Table: estimated Vickers hardness, longitudinal speed of sound, minimum optical phonon frequency and transverse speed of sound, crystals that contain silicon

For each of 9 crystals that contain silicon, the estimated Vickers hardness, longitudinal speed of sound, minimum optical phonon frequency and transverse speed of sound were calculated with Tersoff, using LAMMPS, and are entered in the table.

| crystal | estimated Vickers hardness (GPa) | longitudinal speed of sound (km/s) | min. optical phonon at Γ (cm⁻¹) | transverse speed of sound (km/s) |
|---|---|---|---|---|
| Si5Ge9 (R3m) | 8.58 | 6.044 | 48.80 | 3.6 |
| Si3Ge5 (P-43m) | 8.64 | 6.097 | 168.92 | 3.6 |
| SiGe (Cm) | 8.44 | 6.397 | 142.85 | 3.8 |
| Si5Ge3 (P-43m) | 8.38 | 6.778 | 178.43 | 4.0 |
| Si7Ge3 (Imm2) | 8.26 | 7.027 | 101.87 | 4.1 |
| Si11Ge3 (R3m) | 8.03 | 7.335 | 54.71 | 4.2 |
| Si9Ge (Imm2) | 7.96 | 7.883 | 113.86 | 4.4 |
| Si11Ge (C2) | 7.93 | 7.972 | 167.16 | 4.5 |
| Si13Ge (R3m) | 7.91 | 8.036 | 59.26 | 4.5 |

Of all entries, Si5Ge3 shows the highest minimum optical phonon frequency (178.43 cm⁻¹) and Si5Ge9 the lowest (48.80 cm⁻¹). No clear trend links the estimated Vickers hardness to the minimum optical phonon frequency here.